Crystals of space group P4/nmm: elastic constant C33, elastic constant C11, minimum optical phonon frequency and elastic constant C13

Here are 13 crystals of space group P4/nmm, each with its elastic constant C33, elastic constant C11, minimum optical phonon frequency and elastic constant C13. None of these numbers is measured. They come from MACE-MPA-0 calculations that I ran in MACE 0.3.16.

```
crystal     C33 (GPa)  C11 (GPa)  min. optical phonon at Γ (cm⁻¹)  C13 (GPa)
BaMgPCl          82.2         53                             45.6       25.1
CaHf2Pb2        108.9         62                             27.8       49.4
SrGeN2          209.2        136                             97.1       50.0
VAu             187.9        164                             80.5      134.0
NiWGe           309.8        227                             46.6      142.7
PdRuGe          235.7        159                             44.1      109.2
NaSnP            71.4         16                            -46.8       29.6
CaTa2Pb2        152.3         62                             38.3       61.7
Al4CoNi         169.6        172                             88.1       78.2
Pd2IrRuGe2      224.1        165                            -25.9      115.9
MnWAs           346.7        147                             44.1      111.7
TiNiSi          280.1        205                            156.0      135.4
LaCoPS          174.6        158                             84.6      104.8
```

NiWGe has the highest elastic constant C13 here (142.7 GPa), while BaMgPCl sits at the other end with 25.1 GPa. I see a general tendency for the elastic constant C13 to be higher when the elastic constant C11 is higher. It is a tendency, not a law. The tendency does not hold for Al4CoNi compared with MnWAs. Although the elastic constant C11 of Al4CoNi is higher (172 GPa against 147 GPa), its elastic constant C13, 78.2 GPa, is lower than the 111.7 GPa of MnWAs. Averaging the elastic constant C13 gives 53.2 GPa for the 3 crystals that contain phosphorus and 98.8 GPa for all the others. In the phonon table, a negative frequency marks an imaginary one, and it tells me that the structure is not stable in this form.